Below are minimum direct gap and effective electron mass of 11 crystals that contain beryllium, calculated with LDA using Quantum ESPRESSO 7.5. Before these calculations, all structures had been relaxed with PBEsol. Only the mean atomic mass is not calculated. It is fixed by the formula.

```
crystal       structure  minimum direct gap (eV)  mean atomic mass (u)  electron mass (mₑ)
BeSO4               I-4                      7.1                  17.5               0.622
MgBe2N2           P-3m1                      5.2                  14.1               0.588
Zn2BeCd3S6         P3m1                      1.3                  55.8               0.159
Zn6BeHgS8          P3m1                      1.1                  53.6               0.192
BeTeO4              I-4                      2.9                  33.4               0.653
Be5CdSe6           P3m1                      1.3                  52.6               0.322
BeS         zinc blende                      5.5                  20.5               0.359
Be2CdN2           P-3m1                      1.6                  31.7               0.238
CaBe2N2           P-3m1                      2.8                  17.2               0.629
Zn3Be2Se4S        I-4m2                      1.8                  56.2               0.164
BeSeO4              I-4                      4.3                  25.3               0.784
```

Minimum direct gap ranges from 1.1 eV for Zn6BeHgS8 up to 7.1 eV for BeSO4. Crystals with a higher mean atomic mass mostly have a smaller minimum direct gap. Compare Zn3Be2Se4S with Be5CdSe6. Zn3Be2Se4S has the higher mean atomic mass, 56.2 u against 52.6 u, and still its minimum direct gap of 1.8 eV is larger than the 1.3 eV of Be5CdSe6. The mean minimum direct gap is 1.4 eV among the 3 crystals that contain cadmium and 3.8 eV among the others. The minimum direct gap decreases step by step along BeSO4 7.1 eV, BeSeO4 4.3 eV, BeTeO4 2.9 eV, in which a single element moves down its group. Some of these crystals exist only on paper, and calculations like these cannot show which ones can be made.